Films that contain oxygen compared by band gap and ionisation energy

The table lists the band gap and ionisation energy of 10 films that contain oxygen, all calculated with PBEsol in Quantum ESPRESSO 7.5.

```
crystal          crystal structure                    film  band gap (eV)  ionisation energy (eV)
CsReO4(001)               I4_1/amd                  14.7 Å          4.220                    7.44
TiO2(10-11)                 P3_121                   7.8 Å          3.455                    7.92
NbGaO4(010)                   P2/c                  16.7 Å          2.888                    7.43
TaNO(100)                     C2/m                  18.6 Å          2.182                    6.87
LaInO3(100)                   Pnma                   8.9 Å          2.139                    5.70
GaInO3(100)                   C2/m                   6.4 Å          1.992                    6.81
TaAgO3(11-20)                 R-3c                   8.2 Å          1.844                    5.86
Bi2SO2(100)                 I4/mmm                   3.8 Å          1.633                    5.01
Ta3P3S2O13(100)                  –  10 Å, S at the surface          1.445                    6.25
TaCuO3(11-20)                 R-3c                   7.8 Å          1.372                    5.71
```

The band gap ranges from 1.372 eV for TaCuO3(11-20) to 4.220 eV for CsReO4(001). Crystals with a larger band gap mostly have a higher ionisation energy as well. Compare LaInO3(100) and Ta3P3S2O13(100). The band gap of LaInO3(100) is larger, 2.139 eV against 1.445 eV, but its ionisation energy is lower: 5.70 eV against 6.25 eV. Splitting the table, we find a mean band gap of 1.711 eV among the 4 crystals that contain tantalum and 2.721 eV among the remaining ones.